CHGNet 0.3.0+D3(BJ) calculations in the chgnet package gave the mean nearest-neighbour distance and density listed here for 6 crystals of space group Pmn2_1. The mean atomic mass came from the formula, not from the calculations.

| crystal | mean atomic mass (u) | mean nearest-neighbour distance (Å) | density (g/cm³) |
|---|---|---|---|
| TaBiTe4 | 150.1 | 2.838 | 8.356 |
| SnO | 67.4 | 2.156 | 5.998 |
| In2AsP | 83.9 | 2.562 | 5.210 |
| Ga2AsP | 61.3 | 2.367 | 4.795 |
| MgZnO2 | 30.4 | 1.974 | 4.204 |
| AlCuS2 | 38.7 | 2.214 | 3.570 |

The largest mean nearest-neighbour distance was found for TaBiTe4, at 2.838 Å. The smallest mean nearest-neighbour distance was that of MgZnO2, at 1.974 Å. Where the mean atomic mass was higher, the mean nearest-neighbour distance was mostly larger too. SnO and Ga2AsP did not fit the tendency. SnO had the higher mean atomic mass, 67.4 u against 61.3 u, and still the smaller mean nearest-neighbour distance, 2.156 Å against 2.367 Å.